# Table of minimum direct gap and formation energy, crystals of space group R3

The table below lists minimum direct gap and formation energy for 16 crystals of space group R3, calculated with PBE in Quantum ESPRESSO. The mean atomic mass is not a calculated result. It follows directly from the formula.

| crystal | minimum direct gap (eV) | formation energy (eV/atom) | mean atomic mass (u) |
|---|---|---|---|
| Ru8Si7Ge | 0.3 | -0.58 | 67.4 |
| AlGa5N6 | 2.1 | -0.61 | 38.3 |
| Li2HfWSe6 | 0.5 | -0.72 | 85.0 |
| Sc2AlGaSe6 | 1.3 | -1.13 | 66.0 |
| CsKGeH6O6 | 3.9 | -1.30 | 23.1 |
| K2BiSbO6 | 1.7 | -1.37 | 50.5 |
| ScAl5N6 | 3.8 | -1.40 | 22.0 |
| KNaSb2O6 | 2.7 | -1.56 | 40.2 |
| ScAl2InO6 | 3.5 | -2.67 | 31.0 |
| LaYCr2O6 | 1.6 | -2.76 | 42.8 |
| CaSc2SnO6 | 3.6 | -2.85 | 34.5 |
| MgHf2ZnO6 | 4.1 | -2.90 | 54.3 |
| Lu3GaO6 | 4.1 | -3.15 | 69.1 |
| LaSc2AlO6 | 4.3 | -3.26 | 35.2 |
| CaSc2HfO6 | 4.6 | -3.43 | 40.4 |
| LuY3O6 | 4.6 | -3.55 | 53.8 |

- Sorting by formation energy roughly reverses the order by minimum direct gap, with a higher formation energy usually meaning a smaller minimum direct gap.
- CsKGeH6O6 goes against this: its formation energy is higher than that of LaYCr2O6 (-1.30 eV/atom against -2.76 eV/atom), yet its minimum direct gap is larger (3.9 eV against 1.6 eV).
- Splitting the table, the 11 crystals that contain oxygen average 3.5 eV in minimum direct gap, against 1.6 eV for all others.